For each of 7 elemental crystals, we calculated the volume per atom and density with BLYP+D4, using VASP 6.6.1.

| crystal | volume per atom (Å³) | density (g/cm³) |
|---|---|---|
| Sr (I4_1/amd) | 52.1 | 2.79 |
| Ti (fcc) | 17.1 | 4.63 |
| As (R-3m) | 22.0 | 5.66 |
| Ge (Fmmm) | 20.9 | 5.76 |
| In (hcp) | 28.0 | 6.81 |
| Ru (hcp) | 13.9 | 12.06 |
| Rh (fcc) | 13.8 | 12.37 |

- Rh has the highest density in the set, at 12.37 g/cm³, while the lowest density belongs to Sr, at 2.79 g/cm³.
- In this set, a higher density generally comes with a smaller volume per atom, although the relation is not strict.
- The trend has exceptions. In has a higher density than Ti (6.81 g/cm³ against 4.63 g/cm³), yet its volume per atom, 28.0 Å³, is larger than that of Ti, 17.1 Å³.
- One might expect In to be less dense than Ti, since its volume per atom is larger. Its atoms, however, are heavier on average (114.82 u against 47.87 u), and this outweighs the extra volume.